Elastic constant C44, maximum zone-centre phonon frequency without LO shift, effective hole mass and effective electron mass for a set of crystals of space group I-4m2

For 7 crystals of space group I-4m2, the elastic constant C44, maximum zone-centre phonon frequency without LO shift, effective hole mass and effective electron mass were computed with PBE, using CP2K 2026.2. The results are given in the table.

| crystal | C44 (GPa) | max. phonon at Γ, no LO shift (cm⁻¹) | hole mass (mₑ) | electron mass (mₑ) |
|---|---|---|---|---|
| AlIn2AsP2 | 41.6 | 386.6 | 0.1 | 0.062 |
| HfGeO4 | 42.0 | 701.9 | 4.4 | 0.529 |
| Al3SbAs2 | 45.3 | 360.0 | 0.2 | 0.113 |
| Hf2SiSnO8 | 58.9 | 913.0 | 3.1 | 0.581 |
| AlGa2AsP2 | 59.5 | 423.5 | 0.2 | 0.106 |
| SnSiO4 | 70.1 | 807.0 | 2.8 | 0.284 |
| YTaSi2O8 | 91.0 | 1027.0 | 2.4 | 1.973 |

The effective electron mass and the maximum zone-centre phonon frequency without LO shift tend to go together in this table: a larger effective electron mass usually comes with a higher maximum zone-centre phonon frequency without LO shift. Compare HfGeO4 with SnSiO4. Although HfGeO4 has the larger effective electron mass (0.529 mₑ versus 0.284 mₑ), its maximum zone-centre phonon frequency without LO shift of 701.9 cm⁻¹ is lower than the 807.0 cm⁻¹ of SnSiO4.